**Calculated effective electron mass, density and band gap, crystals that contain potassium**

Calculations with AM05 in VASP gave the effective electron mass, density and band gap of 7 crystals that contain potassium, which are listed in the table.

| crystal | structure | electron mass (mₑ) | density (g/cm³) | band gap (eV) |
|---|---|---|---|---|
| K2PbO3 | Cmcm | 0.460 | 4.8 | 1.2 |
| K2VAgTe4 | Fddd | 1.409 | 4.5 | 0.6 |
| KLi2Sb | Heusler | 0.476 | 3.2 | 1.4 |
| KBaI2Br | P4/mmm | 0.442 | 3.0 | 3.4 |
| K2BaGeO4 | I-4 | 0.455 | 3.6 | 2.9 |
| K2Na3Ag3Se4 | Cm | 0.259 | 3.9 | 1.0 |
| K2Se | antifluorite | 0.331 | 2.3 | 2.2 |

K2PbO3 came out with the highest density (4.8 g/cm³), while K2Se had the lowest (2.3 g/cm³). A larger band gap tended to go with a lower density in this table. Not every pair followed it. K2PbO3 had a larger band gap than K2VAgTe4 (1.2 eV against 0.6 eV), but a density of 4.8 g/cm³, which was higher than the 4.5 g/cm³ of K2VAgTe4.